Band gap and ionisation energy of sheets that contain hafnium

The table lists the band gap and ionisation energy of 7 sheets that contain hafnium, all calculated with r2SCAN+D3(BJ) in GPAW.

| crystal | form | band gap (eV) | ionisation energy (eV) |
|---|---|---|---|
| Zr2Hf3S10 | single layer | 1.6 | 6.75 |
| HfPt2S6 | single layer | 1.8 | 6.48 |
| Hf2TiSe6 | single layer | 0.4 | 5.69 |
| ZrHfSe3S | single layer | 0.9 | 6.05 |
| ZrHf2Se2S4 | 2 layers | 1.2 | 6.29 |
| HfSn2S6 | single layer | 1.4 | 6.96 |
| Zr2HfSnS8 | 2 layers | 1.3 | 6.85 |

- Looking at ionisation energy, the range runs from 5.69 eV for Hf2TiSe6 up to 6.96 eV for HfSn2S6.
- Sort by ionisation energy and the band gap mostly climbs along, though a few crystals step out of line.
- The trend fails for HfSn2S6 and HfPt2S6. HfSn2S6 leads in ionisation energy, 6.96 eV to 6.48 eV, and yet its band gap of 1.4 eV is smaller than the 1.8 eV of HfPt2S6.
- Split the table: the 3 crystals that contain selenium average 6.01 eV in ionisation energy, the remaining ones 6.76 eV.